# Calculated mean nearest-neighbour distance, maximum zone-centre phonon frequency without LO shift and electronic permittivity for crystals that contain oxygen

This table contains 14 crystals that contain oxygen with their mean nearest-neighbour distance, maximum zone-centre phonon frequency without LO shift and electronic permittivity, calculated with PBE in Quantum ESPRESSO 7.5.

| crystal | structure | mean nearest-neighbour distance (Å) | max. phonon at Γ, no LO shift (cm⁻¹) | electronic relative permittivity |
|---|---|---|---|---|
| SnO2 | P6_222 | 1.950 | 856.8 | 3.10 |
| PbTiO3 | Amm2 | 1.981 | 599.3 | 6.90 |
| KNbO3 | Amm2 | 2.076 | 604.9 | 5.12 |
| SiGe3O8 | P2 | 1.841 | 786.7 | 4.35 |
| BeO | wurtzite | 1.657 | 859.3 | 3.09 |
| Si2N2O | Cmc2_1 | 1.677 | 1037.2 | 3.37 |
| HfSiO4 | I4_1/amd | 1.722 | 982.8 | 3.88 |
| LiRhO2 | R-3m | 2.108 | 492.3 | 7.43 |
| SrCu2O2 | I4_1/amd | 1.974 | 576.7 | 5.98 |
| Sr2AlSbO6 | Fm-3m | 2.110 | 774.4 | 4.03 |
| CO2 | P4_32_12 | 1.378 | 1216.9 | 3.28 |
| Ga2O3 | C2/m | 1.888 | 713.2 | 4.26 |
| KSrCO3F | P-6m2 | 1.843 | 1403.2 | 2.31 |
| CsClO3 | R3m | 1.873 | 900.6 | 2.37 |

A higher electronic permittivity mostly goes with a lower maximum zone-centre phonon frequency without LO shift. One exception: electronic permittivity is 3.37 for Si2N2O and 3.09 for BeO, while maximum zone-centre phonon frequency without LO shift is 1037.2 cm⁻¹ for Si2N2O and 859.3 cm⁻¹ for BeO, so the maximum zone-centre phonon frequency without LO shift of Si2N2O is higher despite its higher electronic permittivity.

The tendency also fails for HfSiO4 relative to SnO2. With electronic permittivity values of 3.88 and 3.10, HfSiO4 has the higher electronic permittivity, whereas its maximum zone-centre phonon frequency without LO shift of 982.8 cm⁻¹ is higher than the value of 856.8 cm⁻¹ for SnO2. Electronic permittivity: maximum 7.43 for LiRhO2, minimum 2.31 for KSrCO3F.